### Computed maximum shift of a host atom and defect formation energy of selected point defects in crystals that contain niobium

For 19 point defects in crystals that contain niobium, the maximum shift of a host atom and defect formation energy were calculated with PET-OMat-S using UPET. The results are given in the table.

```
crystal      crystal structure                                                                     defect  max. shift of a host atom (Å)  defect formation energy (eV)
TaNb2N3                   Amm2                        N vacancy (next to 2 Nb and 4 Ta), cell of 29 atoms                            0.0                         3.877
Nb3C2I                   P-3m1                           I-on-Nb antisite (6-fold site), cell of 24 atoms                            0.0                        10.161
TaNbC2                   P-6m2                                           H interstitial, cell of 37 atoms                            0.0                         1.123
Ta2Nb2AsP3                  Cm                           As-on-P antisite (site 2 of 3), cell of 24 atoms                            0.1                         0.840
Nb6BiSb                   Pm-3                                        Nb-on-Bi antisite, cell of 32 atoms                            0.1                        -0.082
Ta2NbC3                 I4/mmm                        C vacancy (next to 1 Nb and 5 Ta), cell of 29 atoms                            0.1                         0.239
NbFeB                    P-62m                                               Fe vacancy, cell of 26 atoms                            0.1                         2.125
ScNbSi4                 I4/mmm                                               Sc vacancy, cell of 23 atoms                            0.1                         3.086
Ta4NbC5                   C2/m                                           H interstitial, cell of 31 atoms                            0.2                         1.876
ZrTiNbN3                  Imm2                                               Zr vacancy, cell of 29 atoms                            0.2                         2.326
NbVC2                    P-6m2                                                V vacancy, cell of 35 atoms                            0.3                         5.677
NbC                     I4/mmm  B interstitial, +1.6% biaxial strain in the (001) plane, cell of 33 atoms                            0.3                         2.431
TaNbPdS6                     –                           S vacancy (site 5 of 6), sheet, cell of 26 atoms                            0.3                         1.344
TaNb3Al4O16               Immm                                 Al vacancy (site 1 of 2), cell of 23 atoms                            0.4                        11.548
NbAs2                     C2/m                                          Nb interstitial, cell of 37 atoms                            0.4                         2.890
Li2TaNbO6                   R3                                          Li interstitial, cell of 41 atoms                            0.5                        -1.304
Ta2Nb3WC3N3               P31m                                           N interstitial, cell of 37 atoms                            0.7                         3.666
NbSbO4                  Pna2_1                                          Nb interstitial, cell of 49 atoms                            0.9                         1.023
Na2TaNbO6                   C2                                          Nb interstitial, cell of 31 atoms                            2.7                         3.465
```

The Al vacancy in TaNb3Al4O16 has the highest defect formation energy of all entries, 11.548 eV, while the Li interstitial in Li2TaNbO6 has the lowest defect formation energy, -1.304 eV. No clear relation between the defect formation energy and the maximum shift of a host atom is apparent in this table.